Films that contain vanadium: computed work function, maximum atomic spin moment and density of states near the Fermi level

I calculated the work function, maximum atomic spin moment and density of states near the Fermi level of 11 films that contain vanadium with PBEsol in SIESTA. The results are in the table. The structures used here were relaxed beforehand with PBE.

| crystal | crystal structure | film | work function (eV) | max. spin moment of an atom (μB) | DOS within 0.2 eV of the Fermi level (states/eV per atom) |
|---|---|---|---|---|---|
| Ta3V2W5(100) | – | 8 Å, V at the surface | 3.15 | 1.5 | 1.1 |
| Zr2VN3(10-10) | – | 8 Å, V at the surface | 3.15 | 1.0 | 0.6 |
| VNi2(010) | Immm | 3.6 Å | 4.24 | 1.4 | 1.5 |
| NbVO4(100) | Imm2 | 6.0 Å | 4.29 | 1.6 | 0.4 |
| VFeCoSi(110) | F-43m | 4.0 Å | 4.47 | 0.4 | 1.0 |
| VCrBC(110) | – | 8 Å, Cr at the surface | 4.85 | 0.0 | 0.7 |
| VAu4(110) | I4/m | 13.8 Å | 4.91 | 2.4 | 1.0 |
| TiVO4(010) | Cmmm | 13.1 Å | 5.32 | 1.1 | 0.4 |
| VPt3(111) | Cu3Au type | 9.1 Å | 5.36 | 1.3 | 1.2 |
| TiV3O8(010) | Immm | 9.7 Å | 5.66 | 1.6 | 0.3 |
| VO2(100) | P4_2/mnm | 6.9 Å | 5.66 | 1.4 | 0.4 |

Of the crystals in the table, VAu4(110) has the largest maximum atomic spin moment, 2.4 μB, and VCrBC(110) the smallest maximum atomic spin moment, 0.0 μB. I see no clear link between the maximum atomic spin moment and the work function here.